### Volume per atom and bulk modulus of crystals that contain arsenic

Using PET-OMAD-S in UPET, we calculated the volume per atom and bulk modulus of 15 crystals that contain arsenic, and the results are listed below.

\begin{tabular}{lrrr}
\hline
crystal & structure & volume per atom (Å³) & bulk modulus (GPa) \\
\hline
Hg2BiSbAs2 & Pc & 26.7 & 20.55 \\
Sb4AsPS4 & Cm & 22.9 & 34.13 \\
In4Sb2AsP & Cm & 30.4 & 48.46 \\
CaZn2BiAs & P3m1 & 23.4 & 48.72 \\
BaAgAs & P6\_3/mmc & 26.9 & 48.81 \\
Ga7Sb4As3 & Cm & 25.9 & 52.71 \\
In5As2P3 & R3m & 26.5 & 60.11 \\
Al2Ga2SbAs3 & Pmm2 & 24.2 & 60.58 \\
Ga4SbAs2P & Cm & 23.4 & 61.81 \\
Al5Ga2As6P & Cm & 22.5 & 68.27 \\
AlGa2As2P & P3m1 & 21.9 & 69.20 \\
Hf3Cu4As2 & P-62m & 15.1 & 142.78 \\
B6AsP5 & Cm & 11.9 & 154.85 \\
TaAs & rock salt & 17.7 & 164.65 \\
Nb4AsP3 & C2 & 16.0 & 173.11 \\
\hline
\end{tabular}

On the whole, volume per atom and bulk modulus pull in opposite directions here: where the volume per atom is larger, the bulk modulus is usually lower. Exceptions exist. For In5As2P3, the volume per atom is 26.5 Å³ and the bulk modulus 60.11 GPa, for Sb4AsPS4 they are 22.9 Å³ and 34.13 GPa, so the volume per atom of In5As2P3 is larger while its bulk modulus is higher. The 6 crystals that contain antimony have a mean bulk modulus of 46.37 GPa. The rest average 103.39 GPa.